This table lists elastic constant C13, density and Young's modulus for 9 crystals of space group P3m1. All values were calculated with r2SCAN in the unnamed code.

| crystal | C13 (GPa) | density (g/cm³) | Young's modulus (GPa) |
|---|---|---|---|
| SiSn7 | 22 | 5.36 | 67.9 |
| Ga2InSbAs2 | 29 | 5.44 | 85.5 |
| Al2InSbAs2 | 32 | 4.57 | 84.7 |
| Al3SbAs2 | 34 | 3.90 | 99.5 |
| Cd2HgSe2S | 39 | 6.11 | 41.5 |
| Al2CuRh | 93 | 6.55 | 146.2 |
| MgBe3O4 | 94 | 2.97 | 220.3 |
| TiCrSiC3 | 107 | 3.93 | 123.6 |
| Ta2VWC2 | 156 | 13.50 | 359.1 |

The Young's modulus ranges from 41.5 GPa for Cd2HgSe2S to 359.1 GPa for Ta2VWC2. A higher elastic constant C13 tends to go with a higher Young's modulus. Compare Cd2HgSe2S with Ga2InSbAs2. The elastic constant C13 of Cd2HgSe2S, 39 GPa, is higher than the 29 GPa of Ga2InSbAs2. The Young's modulus of Cd2HgSe2S, 41.5 GPa, is lower than the 85.5 GPa of Ga2InSbAs2. This goes against the tendency.